### Selenium vacancies in crystals that contain sulfur: calculated defect formation energy and maximum shift of a host atom

Using VASP with r2SCAN+D3(BJ), we obtained the defect formation energy and maximum shift of a host atom of 11 selenium vacancies in crystals that contain sulfur, listed below.

<table>
<tr><th>crystal</th><th>crystal structure</th><th>defect</th><th>defect formation energy (eV)</th><th>max. shift of a host atom (Å)</th></tr>
<tr><td>PtSnSe2S2</td><td>P3m1</td><td>Se vacancy (next to 3 Sn), cell of 23 atoms</td><td>1.539</td><td>1.256</td></tr>
<tr><td>TiSnSeS3</td><td>P3m1</td><td>Se vacancy, cell of 23 atoms</td><td>1.508</td><td>0.647</td></tr>
<tr><td>Hf2Sn2Se5S3</td><td>Pm</td><td>Se vacancy (site 4 of 5), cell of 23 atoms</td><td>2.123</td><td>0.407</td></tr>
<tr><td>TiSn2Se2S4</td><td>P3m1</td><td>Se vacancy (next to 3 Ti), cell of 35 atoms</td><td>2.286</td><td>0.288</td></tr>
<tr><td>In4Se3S</td><td>P3m1</td><td>Se vacancy (site 1 of 3), cell of 31 atoms</td><td>2.652</td><td>0.256</td></tr>
<tr><td>TaWSe2S2</td><td>P-6m2</td><td>Se vacancy, cell of 23 atoms</td><td>3.372</td><td>0.089</td></tr>
<tr><td>TaWSeS3</td><td>P3m1</td><td>Se vacancy, cell of 23 atoms</td><td>3.357</td><td>0.068</td></tr>
<tr><td>HfSnSe3S</td><td>P3m1</td><td>Se vacancy (site 3 of 3), cell of 23 atoms</td><td>4.146</td><td>0.064</td></tr>
<tr><td>ZrPtSe2S2</td><td>P3m1</td><td>Se vacancy (next to 3 Pt), cell of 23 atoms</td><td>2.389</td><td>0.048</td></tr>
<tr><td>Mo2Se3S</td><td>P-6m2</td><td>Se vacancy (site 1 of 3), cell of 35 atoms</td><td>3.029</td><td>0.047</td></tr>
<tr><td>Mo2TeSeS2</td><td>P3m1</td><td>Se vacancy, cell of 23 atoms</td><td>3.237</td><td>0.037</td></tr>
</table>

Among these crystals, the Se vacancy in HfSnSe3S has the highest defect formation energy (4.146 eV) and the Se vacancy in TiSnSeS3 the lowest (1.508 eV). Crystals with a higher defect formation energy tend to have a smaller maximum shift of a host atom. The Se vacancy in TaWSe2S2 and the Se vacancy in ZrPtSe2S2 go against this trend: the Se vacancy in TaWSe2S2 has the higher defect formation energy of the two (3.372 eV against 2.389 eV), yet its maximum shift of a host atom is larger (0.089 Å against 0.048 Å).

Energies are given for neutral defects, where atoms are exchanged with the pure elements.